## Screening results: volume per atom, Poisson's ratio, Debye temperature and shear modulus for crystals that contain palladium

The table below lists the volume per atom, Poisson's ratio, Debye temperature and shear modulus of 19 crystals that contain palladium, all calculated with SevenNet-l3i5 in SevenNet 0.13.0.

```
crystal         structure  volume per atom (Å³)  Poisson's ratio  elastic Debye temperature (K)  shear modulus (GPa)
TiV3Co2Pd2Si4          Pm                  13.3             0.35                         430.26                 62.2
CoNi6Pd            P4/mmm                  11.4             0.35                         417.78                 74.3
Ni3PdSi4               Pm                  12.9             0.38                         374.30                 43.4
Co3Pd                Imm2                  12.3             0.35                         359.90                 58.9
CoNiCuPd             Pmm2                  12.2             0.35                         359.35                 59.7
NiPd                 Imma                  13.4             0.33                         350.42                 63.5
Co2Ni2CuPd3          Pmm2                  12.7             0.35                         346.75                 59.1
Ni2Pd                Immm                  12.5             0.36                         344.38                 56.3
MnFe3CoPd3           Pmm2                  13.5             0.35                         343.29                 55.0
Co5Pd3                 Pm                  12.8             0.38                         332.17                 53.2
Cu3Pd          Cu3Au type                  12.8             0.35                         330.70                 51.5
MnFe2Pd5Pt4          Pmmm                  14.9             0.32                         321.26                 77.3
AlGaCoPd             P4mm                  13.4             0.41                         301.09                 36.5
Pd3Ir          Cu3Au type                  15.2             0.36                         292.38                 65.2
MnPd9Pt2            P-3m1                  15.3             0.35                         291.28                 59.3
PdPt2RuSi4             Pm                  15.0             0.39                         273.54                 39.5
Zr3Al3PdRh2         P-62m                  17.6             0.42                         237.52                 23.4
AuPdSnSb             P3m1                  22.4             0.42                         148.49                 15.5
PdPtTe2             P-3m1                  22.3             0.45                         126.79                 11.5
```

The largest volume per atom belongs to AuPdSnSb and the smallest volume per atom to CoNi6Pd, with 22.4 Å³ and 11.4 Å³ respectively. Crystals with a higher Debye temperature mostly have a smaller volume per atom, though the trend is not strict. An exception to this trend shows up with TiV3Co2Pd2Si4 and Ni2Pd. Although TiV3Co2Pd2Si4 has the higher Debye temperature of the two (430.26 K against 344.38 K), its volume per atom is larger, at 13.3 Å³ against 12.5 Å³. NiPd does not follow the tendency either. Its Debye temperature of 350.42 K is higher than the 332.17 K of Co5Pd3, while its volume per atom of 13.4 Å³ is larger than that of Co5Pd3, which is 12.8 Å³. Splitting the table helps here: crystals that contain cobalt (8 of them) average 12.7 Å³ in volume per atom, the remaining ones 15.8 Å³.